This file holds density and volume per atom for 20 crystals that contain sodium. The values come from PBE calculations run in VASP. The mean atomic mass is not a calculated result. It follows from the formula.

| crystal | structure | density (g/cm³) | mean atomic mass (u) | volume per atom (Å³) |
|---|---|---|---|---|
| NaHf2 | P6/mmm | 8.78 | 127 | 23.9 |
| NaTe2 | C222_1 | 4.58 | 93 | 33.6 |
| NaTe2 | fluorite | 4.88 | 93 | 31.5 |
| Na3TlTe2 | R3m | 4.19 | 88 | 34.9 |
| BaNa2Te2 | I4/mmm | 4.24 | 88 | 34.4 |
| Na3YbGeSe | R3m | 4.16 | 66 | 26.2 |
| NaAg | WC type | 5.06 | 65 | 21.5 |
| NaSe3 | Cu3Au type | 5.03 | 65 | 21.4 |
| Rb5Na2S | P6/mmm | 2.01 | 63 | 52.3 |
| NaRh | Cmmm | 6.29 | 63 | 16.6 |
| CsNaP2 | Pmmm | 3.12 | 54 | 29.0 |
| Na2Ru | Cmmm | 3.90 | 49 | 20.9 |
| Na4Pd | Pm-3m | 1.90 | 40 | 34.8 |
| NaS6 | Pm-3m | 1.38 | 31 | 36.9 |
| NaCl | NiAs type | 2.10 | 29 | 23.1 |
| NaAl2O3 | I4/mmm | 2.97 | 21 | 11.6 |
| NaCuH3 | P2_1 | 3.45 | 18 | 8.6 |
| NaCNO | R3m | 1.82 | 16 | 14.8 |
| NaBe2 | rutile | 1.03 | 14 | 22.0 |
| NaH4 | Cmmm | 0.96 | 5 | 9.3 |

As a rule of thumb, a higher mean atomic mass comes with a higher density in this table. Some crystals do not follow it. One exception is Na3TlTe2. It has a higher mean atomic mass than NaRh (88 u against 63 u), but its density is lower (4.19 g/cm³ against 6.29 g/cm³). The density of Na3TlTe2 is lower than that of NaRh, even with heavier atoms. This comes from the space they take up. The volume per atom is 34.9 Å³ for Na3TlTe2 and 16.6 Å³ for NaRh. Likewise, Rb5Na2S has a higher mean atomic mass than NaCuH3, 63 u against 18 u, but a lower density, 2.01 g/cm³ against 3.45 g/cm³. Although its atoms weigh more, Rb5Na2S is less dense than NaCuH3. Its volume per atom is larger, 52.3 Å³ against 8.6 Å³. Density depends only on mass and volume per atom, so this is the reason. NaHf2 has the highest density in the table, 8.78 g/cm³. NaH4 has the lowest density, 0.96 g/cm³.